I used GPAW with r2SCAN to calculate the effective hole mass and band gap for 11 crystals of space group I-4. The table gives the values I obtained.

```
crystal     hole mass (mₑ)  band gap (eV)
ScPS4                  1.6          1.883
NaAl2AgSe4             1.5          2.258
WPb2TeO8               1.5          2.942
InPS4                  0.9          2.864
TiSnSe4                0.7          0.830
GaInHgSe4              0.3          1.257
MgCdSi2As4             0.2          1.579
Al4InSb4P              0.2          1.510
InCu2BTe4              0.2          1.052
In4SeC2S               0.2          0.809
Ga4InSb5               0.1          0.368
```

- The band gap ranges from 0.368 eV for Ga4InSb5 to 2.942 eV for WPb2TeO8.
- When I compared the band gap with the effective hole mass, a larger band gap was most of the time linked to a larger effective hole mass.
- An example that breaks the pattern is MgCdSi2As4 compared with TiSnSe4. Its band gap (1.579 eV) is larger than that of TiSnSe4 (0.830 eV), and still its effective hole mass (0.2 mₑ) is smaller than the 0.7 mₑ of TiSnSe4.
- Likewise, InPS4 has a larger band gap than ScPS4 (2.864 eV and 1.883 eV), while the effective hole mass I calculated for InPS4, 0.9 mₑ, is smaller than the 1.6 mₑ I got for ScPS4.